This table holds density of states near the Fermi level and work function for 9 films with (110) faces. The values come from PBE+SOC calculations run in SIESTA. The geometries were taken from an earlier relaxation with PBEsol.

```
crystal        crystal structure                     film  DOS within 0.2 eV of the Fermi level (states/eV per atom)  work function (eV)
ZnBe2Ni3(110)                  –  11 Å, Zn at the surface                                                       0.31               3.874
Be2GaNi3(110)                  –  11 Å, Ga at the surface                                                       0.37               3.966
BeNi(110)                      –  11 Å, Be at the surface                                                       0.42               5.099
NaPb(110)                 P4/mmm                   11.9 Å                                                       0.46               2.565
HfAlRu2(110)                   –   9 Å, Al at the surface                                                       0.53               4.361
HfRu(110)                      –   9 Å, Hf at the surface                                                       0.59               4.040
TiBe2Ni3(110)                  –  11 Å, Ti at the surface                                                       0.72               2.628
ZrHfRu2(110)                   –   9 Å, Zr at the surface                                                       0.72               3.772
HfTiRu2(110)                   –   9 Å, Ti at the surface                                                       0.74               4.037
```

The highest density of states near the Fermi level in the table belongs to HfTiRu2(110), at 0.74 states/eV per atom. At the other end is ZnBe2Ni3(110), with 0.31 states/eV per atom. In this table, the density of states near the Fermi level and the work function are not related in any clear way. For the 4 crystals that contain ruthenium, the mean density of states near the Fermi level is 0.65 states/eV per atom. For all other crystals it is 0.46 states/eV per atom.